**Results for crystals of space group P-6m2 that contain nitrogen: Poisson's ratio, Debye temperature and lattice parameter a**

We calculate the Poisson's ratio, Debye temperature and lattice parameter a of 7 crystals of space group P-6m2 that contain nitrogen with PBE in VASP, and the table below gives the results. The column of mean atomic masses needs no calculation, since the formula fixes it.

| crystal | mean atomic mass (u) | Poisson's ratio | elastic Debye temperature (K) | a (Å) |
|---|---|---|---|---|
| Ti2NCl | 36.30 | 0.192 | 666.51 | 2.994 |
| Ta2Nb3N5 | 71.07 | 0.217 | 678.90 | 2.957 |
| TiMoN2 | 42.96 | 0.220 | 832.66 | 2.868 |
| VWN2 | 65.70 | 0.237 | 689.25 | 2.829 |
| ZrHfN2 | 74.43 | 0.251 | 553.84 | 3.171 |
| TiNbN2 | 42.20 | 0.269 | 735.78 | 2.937 |
| Sc3AlN4 | 27.23 | 0.305 | 650.77 | 3.658 |

TiMoN2 has the highest Debye temperature in the table, 832.66 K, and ZrHfN2 has the lowest Debye temperature, 553.84 K. Crystals with a larger lattice parameter a mostly have a lower Debye temperature. TiMoN2 and VWN2 go against this tendency: TiMoN2 has the larger lattice parameter a (2.868 Å against 2.829 Å), yet its Debye temperature is higher, 832.66 K against 689.25 K.